The table covers 19 films with (010) faces. Its columns give the mean nearest-neighbour distance and surface energy. Every value comes from a calculation with PBEsol in the unnamed plane-wave code.

```
crystal          crystal structure    film  mean nearest-neighbour distance (Å)  surface energy (J/m²)
La3Pb7(010)                   Cmmm  13.0 Å                                 3.33                   0.71
InSn(010)                     C2/m   8.4 Å                                 3.21                   0.50
Pb5Te2Se2S(010)                R3m   4.4 Å                                 2.82                   0.26
MgAl5(010)                    C2/m   5.8 Å                                 2.81                   0.98
Sc2GeTe3Se(010)               Imm2  14.5 Å                                 2.71                   0.37
WMo(010)                      Cmmm   8.9 Å                                 2.65                   3.36
W4Mo(010)                     Fmmm   4.5 Å                                 2.57                   3.36
InCdAgSe3(010)                  Cm   8.5 Å                                 2.56                   0.31
Cd4Se3S(010)                    Cm   8.5 Å                                 2.54                   0.31
RuTeSe(010)                 Pmn2_1  12.3 Å                                 2.47                   1.22
AlGa4InAs6(010)                 Cm   6.1 Å                                 2.46                   0.69
Mg2CdSeS2(010)              Cmc2_1   3.6 Å                                 2.40                   0.40
PdSi(010)                     Pnma  10.4 Å                                 2.39                   1.60
GaInAsP(010)                    Cm   4.1 Å                                 2.38                   0.53
AlGaInP3(010)                 Imm2   4.0 Å                                 2.33                   0.69
BaCuF4(010)                 Cmc2_1  21.4 Å                                 2.08                   0.28
ScInN2(010)                     Cm   5.3 Å                                 2.05                   1.57
Si5Ge3C2(010)                   Cm   3.5 Å                                 2.03                   0.78
ScAlN2(010)                 Pna2_1  13.7 Å                                 1.91                   1.86
```

Sorting by the surface energy does not sort the mean nearest-neighbour distance in any clear way. The crystals that contain sulfur number 3. They have a mean surface energy of 0.32 J/m². For the rest it is 1.18 J/m².